**Table of band gap, effective hole mass and effective electron mass for single layers**

Below are 6 single layers with their band gap, effective hole mass and effective electron mass. The values come from calculations with GLLB-SC, run in GPAW. The structures were not relaxed with the method used here. They were relaxed with r2SCAN+rVV10 first.

| crystal | band gap (eV) | hole mass (mₑ) | electron mass (mₑ) |
|---|---|---|---|
| PbO | 4.9 | 1.9 | 0.435 |
| GeO | 4.6 | 8.6 | 0.450 |
| MoO3 | 3.5 | 1.4 | 0.695 |
| SnPS3 | 2.8 | 0.5 | 0.792 |
| MoTe2 | 1.5 | 0.6 | 0.513 |
| WTe2 | 1.5 | 0.4 | 0.285 |

Of these crystals, GeO has the largest effective hole mass, at 8.6 mₑ. WTe2 has the smallest effective hole mass, at 0.4 mₑ. A larger band gap goes with a larger effective hole mass in most cases here.

Compare PbO and GeO. The band gap is larger for PbO (4.9 eV) than for GeO (4.6 eV). The effective hole mass is smaller for PbO (1.9 mₑ) than for GeO (8.6 mₑ). Of these crystals, 3 contain oxygen. Their mean effective hole mass is 4.0 mₑ, against 0.5 mₑ for the others.